**A table of crystals of space group Fm-3m that contain oxygen with their volume per atom and density**

Below are 6 crystals of space group Fm-3m that contain oxygen. Their volume per atom and density come from PET-OMAD-S+D3(BJ) calculations carried out in UPET. The mean atomic mass was obtained from the chemical formula rather than from the calculations.

| crystal | mean atomic mass (u) | volume per atom (Å³) | density (g/cm³) |
|---|---|---|---|
| BaSrHf2O6 | 68 | 13.80 | 8.15 |
| Ba2HfTiO6 | 60 | 13.13 | 7.55 |
| Ba2TiSnO6 | 54 | 13.02 | 6.85 |
| BaSrZr2O6 | 50 | 14.10 | 5.93 |
| Sr2TiSnO6 | 44 | 12.32 | 5.90 |
| BaSrTi2O6 | 42 | 11.93 | 5.80 |

The largest volume per atom belongs to BaSrZr2O6, at 14.10 Å³. The smallest belongs to BaSrTi2O6, at 11.93 Å³. Crystals with a larger volume per atom mostly have a higher density as well. For BaSrZr2O6 and Ba2HfTiO6, the volume per atom is 14.10 Å³ and 13.13 Å³, and the density is 5.93 g/cm³ and 7.55 g/cm³. Here the crystal with the larger volume per atom has the lower density, against the tendency. Density is the mean atomic mass divided by the volume per atom. With mass in u and volume in Å³, multiplying by 1.6605 gives g/cm³. One element descends its group in the series BaSrTi2O6 11.93 Å³, BaSrZr2O6 14.10 Å³, BaSrHf2O6 13.80 Å³, yet the volume per atom goes up and down rather than steadily one way.